The following table gives the volume per atom, density, bulk modulus and Young's modulus for 21 crystals of space group Imma. The values are results of MACE-MPA-0 calculations run in MACE 0.3.16.

```
crystal    volume per atom (Å³)  density (g/cm³)  bulk modulus (GPa)  Young's modulus (GPa)
VCrSe4                    21.27             5.45                  36                     27
LuGaPb                    25.26             9.90                  38                     43
VSnS4                     21.61             3.82                  41                     60
TiSnS4                    22.18             3.68                  46                     61
TaNbSe5                   28.29             5.61                  48                     59
LuGaGe                    19.68             8.92                  64                     40
ZrCrAgS4                  20.83             4.32                  77                     60
MnFeCoS4                  15.05             4.69                  86                    124
MnCoNiS4                  15.31             4.66                 108                    115
GaInCuO4                  11.97             6.18                 122                    123
In2CO                     13.89             7.70                 130                    124
ZnCdSb2O7                 12.45             6.47                 147                    206
Mg2NbO4                   11.69             4.17                 148                    164
MnFe2Co                   11.63             8.05                 162                    210
CaRuO3                    11.82             5.32                 164                    125
LuYZr2O7                  13.29             6.34                 167                    223
ScAlO3                     9.74             4.09                 183                    229
TaAlCu                    14.44            10.40                 190                    259
Hf2SiN4                   11.65             8.98                 207                    246
AlCuW                     13.57            11.19                 216                    246
FeNi2Pt                   12.60            12.13                 217                    264
```

Among the entries, FeNi2Pt has the highest Young's modulus, at 264 GPa, and VCrSe4 has the lowest Young's modulus, at 27 GPa. In general, the Young's modulus is higher where the bulk modulus is higher. Against this tendency, LuGaGe has a higher bulk modulus than VSnS4 (64 GPa and 41 GPa) but a lower Young's modulus (40 GPa and 60 GPa). Taken as a group, the 3 crystals that contain aluminium have a mean Young's modulus of 245 GPa, against 126 GPa for the rest of the table.

Not all of these crystals need exist in practice. Calculations of this kind cannot show whether they can be made, and some exist only on paper.